**Minimum direct gap, effective hole mass and effective electron mass for a set of crystals of four elements**

Collected here are the minimum direct gap, effective hole mass and effective electron mass of 10 crystals of four elements, as obtained from PBEsol calculations in GPAW 26.7.0. All calculations start from structures relaxed earlier with LDA.

| crystal | structure | minimum direct gap (eV) | hole mass (mₑ) | electron mass (mₑ) |
|---|---|---|---|---|
| ZnCd3Te2Se2 | Cmm2 | 0.6 | 0.2 | 0.06 |
| YScAl2N4 | P2/m | 0.6 | 0.5 | 0.33 |
| Y6ScInN8 | C2/m | 0.7 | 0.5 | 0.26 |
| Lu2ScGaS6 | P-6m2 | 0.7 | 0.3 | 0.35 |
| Al3GaSbAs3 | Cm | 1.0 | 0.2 | 0.29 |
| MgZn3Cd2Se6 | P31m | 1.1 | 0.3 | 0.10 |
| Ta2NbVO10 | Pm | 1.2 | 1.9 | 0.62 |
| Ta2VSbO10 | Pm | 1.3 | 1.8 | 0.83 |
| YScGaN3 | Imm2 | 1.5 | 0.4 | 0.33 |
| La2SnPbO6 | R3 | 2.7 | 2.0 | 1.71 |

A tendency can be seen for the effective hole mass to be larger in crystals whose effective electron mass is larger. For Lu2ScGaS6 and Y6ScInN8 the tendency does not hold. With 0.35 mₑ, the effective electron mass of Lu2ScGaS6 is larger than the 0.26 mₑ of Y6ScInN8, yet its effective hole mass, 0.3 mₑ, is smaller than 0.5 mₑ. The 3 crystals that contain oxygen have a mean effective hole mass of 1.9 mₑ, the others one of 0.3 mₑ.

It should be kept in mind that such calculations say nothing about whether every one of these crystals can be made. Some exist only on paper.